The numbers below are calculated, not measured: minimum optical phonon frequency, mean nearest-neighbour distance and maximum zone-centre phonon frequency without LO shift for 11 crystals of three elements, obtained with PET-OMAD-S in UPET 0.3.1.

| crystal | structure | min. optical phonon at Γ (cm⁻¹) | mean nearest-neighbour distance (Å) | max. phonon at Γ, no LO shift (cm⁻¹) |
|---|---|---|---|---|
| ZnSiN2 | P-6m2 | -396 | 1.9222 | 642 |
| ScNbO4 | P-4m2 | -131 | 2.0046 | 637 |
| Zr5SiN8 | F-43m | 69 | 2.0081 | 795 |
| Ta5Nb3C8 | R3m | 54 | 2.2150 | 691 |
| PdPtSi2 | Pmn2_1 | 59 | 2.4230 | 396 |
| ZrWSi2 | Pmmm | -153 | 2.6203 | 432 |
| NaScS2 | R-3m | 141 | 2.6413 | 338 |
| ZnCd3Te4 | P-4m2 | 34 | 2.7504 | 178 |
| MgAgSn | half-Heusler | 138 | 2.7903 | 196 |
| Ag3AuSn4 | P2/m | 26 | 2.8005 | 190 |
| TiTaNb2 | Pmmm | 87 | 2.8129 | 217 |

- The largest mean nearest-neighbour distance in the table belongs to TiTaNb2 (2.8129 Å). The smallest belongs to ZnSiN2 (1.9222 Å).
- On the whole, mean nearest-neighbour distance and maximum zone-centre phonon frequency without LO shift move in opposite directions here. Where the mean nearest-neighbour distance is larger, the maximum zone-centre phonon frequency without LO shift is usually lower.
- For TiTaNb2 and ZnCd3Te4, the mean nearest-neighbour distance is 2.8129 Å and 2.7504 Å, and the maximum zone-centre phonon frequency without LO shift is 217 cm⁻¹ and 178 cm⁻¹. Here the crystal with the larger mean nearest-neighbour distance has the higher maximum zone-centre phonon frequency without LO shift, against the tendency.

Keep in mind that a negative value among these phonon frequencies marks an imaginary frequency. When one shows up, the structure is not stable in this form.